**Calculated minimum direct gaps for crystals that contain titanium**

For 11 crystals that contain titanium, the minimum direct gaps were calculated with G0W0@PBE using VASP, and the results are collected in the table. The calculations started from crystal structures that had been relaxed with PBE. No calculation was needed for the mean atomic mass, which followed from the formula.

| crystal | structure | minimum direct gap (eV) | mean atomic mass (u) |
|---|---|---|---|
| TiGeO3 | cubic perovskite | 3.4 | 34 |
| ZrTiO4 | I-4m2 | 4.0 | 34 |
| ZrTiO4 | P4/mmm | 2.7 | 34 |
| Sr2TiSnO6 | Pmm2 | 4.4 | 44 |
| HfTiO4 | I-4m2 | 4.1 | 48 |
| HfTiO4 | Pc | 4.7 | 48 |
| LaTiTaO6 | P312 | 5.3 | 52 |
| ZrHf2TiO8 | P2 | 4.8 | 52 |
| Ba2TiSnO6 | P4/mmm | 3.1 | 54 |
| BaSrHfTiO6 | F-43m | 3.9 | 55 |
| ZrTiPb2O6 | P4/mmm | 2.6 | 65 |

No clear connection between the minimum direct gap and the mean atomic mass was found in this set. The largest minimum direct gap in the table was found for LaTiTaO6 (5.3 eV), the smallest minimum direct gap for ZrTiPb2O6 (2.6 eV).